Formation energy and effective electron mass calculated for crystals of space group P3m1

This table reports the formation energy and effective electron mass of 16 crystals of space group P3m1, calculated with PBE using VASP.

<table>
<tr><th>crystal</th><th>formation energy (eV/atom)</th><th>electron mass (mₑ)</th></tr>
<tr><td>Be2CdHgTe4</td><td>-0.23</td><td>0.091</td></tr>
<tr><td>Ga3As2P</td><td>-0.35</td><td>0.038</td></tr>
<tr><td>ScAl2BP4</td><td>-0.39</td><td>0.249</td></tr>
<tr><td>CsAu3AsCl</td><td>-0.39</td><td>0.197</td></tr>
<tr><td>Cd5PbTe5Se</td><td>-0.43</td><td>0.259</td></tr>
<tr><td>MgCd5Se3S3</td><td>-0.73</td><td>0.112</td></tr>
<tr><td>Zn5CdS6</td><td>-0.76</td><td>0.162</td></tr>
<tr><td>ScAlB2N4</td><td>-0.78</td><td>1.167</td></tr>
<tr><td>MgCd3Se2S2</td><td>-0.78</td><td>0.129</td></tr>
<tr><td>YAl2Ga3N6</td><td>-0.84</td><td>0.209</td></tr>
<tr><td>Sr3SnSe</td><td>-0.86</td><td>0.169</td></tr>
<tr><td>Li2CuBr2Cl</td><td>-1.16</td><td>0.336</td></tr>
<tr><td>Na2InBr2Cl</td><td>-1.38</td><td>0.840</td></tr>
<tr><td>SiSn3O8</td><td>-1.56</td><td>0.350</td></tr>
<tr><td>ZrTiGeO6</td><td>-2.35</td><td>1.559</td></tr>
<tr><td>Ba2Ti3PbO9</td><td>-2.84</td><td>1.978</td></tr>
</table>

At the upper end of the range of formation energy lies Be2CdHgTe4 with -0.23 eV/atom, and at the lower end Ba2Ti3PbO9 with -2.84 eV/atom. There is a general tendency for the formation energy to be lower where the effective electron mass is larger. Compared with MgCd3Se2S2, ScAl2BP4 has a larger effective electron mass (0.249 mₑ vs. 0.129 mₑ) and still a higher formation energy (-0.39 eV/atom vs. -0.78 eV/atom), contrary to the trend. Likewise, Cd5PbTe5Se shows the larger effective electron mass when compared with Sr3SnSe (0.259 mₑ and 0.169 mₑ, respectively), but its formation energy is higher (-0.43 eV/atom against -0.86 eV/atom). Averaged over the 3 entries that contain oxygen, the formation energy is -2.25 eV/atom, whereas the remaining crystals average -0.70 eV/atom. Calculations of this kind do not show whether all of these crystals can be made, and some of them exist only on paper.